We calculate the Poisson's ratio, Fermi velocity and transverse speed of sound of 11 crystals of two elements with PBEsol in SIESTA, and the table below gives the results.

\begin{tabular}{lrrrr}
\hline
crystal & structure & Poisson's ratio & mean Fermi velocity (×10⁵ m/s) & transverse speed of sound (km/s) \\
\hline
TiOs & CsCl type & 0.272 & 7.5 & 3.245 \\
AgMo3 & Cu3Au type & 0.331 & 6.3 & 2.967 \\
YSb & NiAs type & 0.257 & 5.3 & 2.530 \\
TaB2 & P6/mmm & 0.227 & 8.9 & 4.139 \\
YIn3 & Cu3Au type & 0.294 & 7.3 & 2.010 \\
Al2Cu & antifluorite & 0.260 & 11.5 & 3.783 \\
YAl3 & Cu3Au type & 0.180 & 8.0 & 4.222 \\
Cd3Pd & Cu3Au type & 0.375 & 12.0 & 1.650 \\
GaRu & CsCl type & 0.303 & 4.9 & 3.103 \\
SbO2 & fluorite & 0.353 & 3.7 & 2.838 \\
CdTe & rock salt & 0.323 & 5.7 & 1.868 \\
\hline
\end{tabular}

In most cases, a higher Poisson's ratio goes with a lower transverse speed of sound. The tendency does not hold for AgMo3 and YIn3. Although AgMo3 has the higher Poisson's ratio of the two, 0.331 against 0.294, its transverse speed of sound of 2.967 km/s is higher than the 2.010 km/s of YIn3.